**Calculated Fermi velocity and density of crystals of space group P4/mmm**

The table below lists 9 crystals of space group P4/mmm with their Fermi velocity and density. All values were calculated with PBEsol in GPAW 26.7.0.

```
crystal,mean Fermi velocity (×10⁵ m/s),density (g/cm³)
Cu2AgPd,8.2,10.460
NbCo2Rh,3.1,10.386
NbInNi2,3.1,9.150
Ga2Cu,10.7,7.374
InTlP2,8.4,7.016
TiMoC2,6.3,6.992
ZnSiSb2,10.5,6.746
GaInAs2,9.2,6.685
VO2F,3.0,3.375
```

We do not see any clear link between density and Fermi velocity for these crystals. The Fermi velocity ranges from 3.0 ×10⁵ m/s for VO2F up to 10.7 ×10⁵ m/s for Ga2Cu. Cu2AgPd and NbCo2Rh have nearly the same density (10.460 g/cm³ and 10.386 g/cm³), but their Fermi velocity differs clearly: 8.2 ×10⁵ m/s against 3.1 ×10⁵ m/s.